### Crystals of space group Pmm2: maximum zone-centre phonon frequency without LO shift and Young's modulus

Using LAMMPS with EAM, we obtained the maximum zone-centre phonon frequency without LO shift and Young's modulus of 18 crystals of space group Pmm2, listed in the table below.

```
crystal      max. phonon at Γ, no LO shift (cm⁻¹)  Young's modulus (GPa)
FeNi6Pt                                     307.4                  174.1
Fe2Ni5Pt                                    303.1                  170.2
Co6NiPd                                     307.5                  162.1
Ni6PdPt                                     285.5                  161.8
Fe2Ni3PdPt2                                 265.1                  146.1
FeCoNiPt                                    291.5                  140.1
Fe2CoNi3Pd2                                 277.6                  139.0
FeCoPd                                      265.5                  137.6
CoNiPd2                                     255.5                  137.4
Fe2CoNi2Pt3                                 263.2                  135.5
Fe2CoPt                                     269.6                  116.6
Fe4Co3Ni                                    296.4                  108.3
CoAgAu2                                     186.8                  104.2
ZrCu6Mo                                     278.2                   97.2
Cu7Pd                                       254.7                   93.8
Ag7Pd                                       173.7                   88.5
TiAlAg6                                     220.6                   83.2
ZrPd6Mo                                     214.2                   78.2
```

The table shows a tendency for the maximum zone-centre phonon frequency without LO shift to rise along with the Young's modulus. Compare Fe2Ni3PdPt2 and Fe4Co3Ni: the Young's modulus is 146.1 GPa for Fe2Ni3PdPt2 and 108.3 GPa for Fe4Co3Ni, while the maximum zone-centre phonon frequency without LO shift is 265.1 cm⁻¹ and 296.4 cm⁻¹. Against the tendency, the maximum zone-centre phonon frequency without LO shift of Fe2Ni3PdPt2 is lower. A further exception is CoNiPd2: its Young's modulus of 137.4 GPa is higher than the 97.2 GPa of ZrCu6Mo, yet its maximum zone-centre phonon frequency without LO shift (255.5 cm⁻¹) is lower than that of ZrCu6Mo (278.2 cm⁻¹). Averaged over the 3 crystals that contain silver, the maximum zone-centre phonon frequency without LO shift is 193.7 cm⁻¹. The remaining crystals average 275.7 cm⁻¹. Of all entries, Co6NiPd has the highest maximum zone-centre phonon frequency without LO shift, 307.5 cm⁻¹, and Ag7Pd the lowest, 173.7 cm⁻¹.